**Density and volume per atom in a set of crystals of space group Cmcm**

This table collects PET-OMat-S+D3(BJ) results for the density and volume per atom of 13 crystals of space group Cmcm. I performed the calculations with UPET 0.3.1. Unlike the other columns, the mean atomic mass requires no calculation and is derived from the formula alone.

| crystal | density (g/cm³) | volume per atom (Å³) | mean atomic mass (u) |
|---|---|---|---|
| Li4TiO4 | 2.650 | 9.72 | 16 |
| MnSO4 | 3.434 | 12.17 | 25 |
| Na2Si2Se5 | 3.561 | 25.75 | 55 |
| MgTi2O5 | 3.624 | 11.46 | 25 |
| CrPO4 | 3.852 | 10.56 | 24 |
| CsCu2Cl3 | 4.015 | 25.25 | 61 |
| CrSbO4 | 5.265 | 12.50 | 40 |
| LiTaO3 | 5.624 | 13.93 | 47 |
| WMo3S8 | 5.746 | 17.54 | 61 |
| CuBiSCl2 | 5.895 | 21.15 | 75 |
| YScInN3 | 6.269 | 12.83 | 48 |
| Y3TaO7 | 6.407 | 13.19 | 51 |
| PbZrO3 | 8.114 | 14.18 | 69 |

PbZrO3 shows the highest density in the table, 8.114 g/cm³, while Li4TiO4 shows the lowest, 2.650 g/cm³. Crystals with a higher density tend to have a higher mean atomic mass as well. An exception: CrSbO4 has a higher density than Na2Si2Se5 (5.265 g/cm³ against 3.561 g/cm³), yet its mean atomic mass of 40 u is lower than the 55 u of Na2Si2Se5. Although the atoms of Na2Si2Se5 are heavier, it is the less dense of the two, because they take up more room: 25.75 Å³ per atom against 12.50 Å³ for CrSbO4. Since density is the mean atomic mass divided by the volume per atom, this larger volume fully accounts for the result.